# Data: Drude plasma energy and formation energy of crystals of space group I4/mcm that contain indium

The table lists Drude plasma energy and formation energy for 9 crystals of space group I4/mcm that contain indium, calculated with PBEsol in VASP 6.6.1.

| crystal | Drude plasma energy (eV) | formation energy (eV/atom) |
|---|---|---|
| In2Co | 5.370 | -0.0209 |
| Na2In | 5.595 | -0.0711 |
| In2Ir | 6.272 | -0.1601 |
| In2Ni | 6.450 | -0.1585 |
| In2Pt | 6.551 | -0.4131 |
| In2Rh | 6.609 | -0.3448 |
| InAu2 | 6.639 | -0.1280 |
| In2Ag | 8.155 | -0.0575 |
| In2Cu | 8.976 | -0.0231 |

In2Co has the highest formation energy in the table (-0.0209 eV/atom), In2Pt the lowest (-0.4131 eV/atom). In this table, Drude plasma energy does not follow formation energy in any clear way.